**Volume per atom, bulk modulus and longitudinal speed of sound of crystals of space group I-4m2, a worked exercise**

The volume per atom, bulk modulus and longitudinal speed of sound of 11 crystals of space group I-4m2 appear in the table that follows. They come from calculations with MACE-MPA-0+D3(BJ), carried out in MACE 0.3.16.

\begin{tabular}{lrrr}
\hline
crystal & volume per atom (Å³) & bulk modulus (GPa) & longitudinal speed of sound (km/s) \\
\hline
ScTaSi2O8 & 10.58 & 214.8 & 8.04 \\
ScNbSi2O8 & 10.66 & 210.2 & 8.90 \\
LaTaSi2O8 & 11.91 & 190.0 & 7.01 \\
Sc3Ga5N8 & 12.43 & 147.9 & 6.74 \\
LaTaGe2O8 & 12.79 & 180.9 & 6.50 \\
Y2AsPO8 & 12.82 & 138.8 & 6.96 \\
ScTaO4 & 13.30 & 171.6 & 6.38 \\
AlGa4As5 & 22.84 & 76.8 & 5.03 \\
CdHg4S5 & 25.94 & 55.6 & 3.25 \\
In3AsP2 & 26.80 & 68.2 & 4.54 \\
ZnHg4Te5 & 33.91 & 41.3 & 2.84 \\
\hline
\end{tabular}

As a general tendency, where the volume per atom is larger, the bulk modulus is lower. Compare LaTaGe2O8 with Sc3Ga5N8. The volume per atom of LaTaGe2O8 is larger (12.79 Å³ against 12.43 Å³), while its bulk modulus is higher (180.9 GPa against 147.9 GPa).

Whether all of these crystals can actually be made is not something these calculations reveal, and some have so far existed only on paper.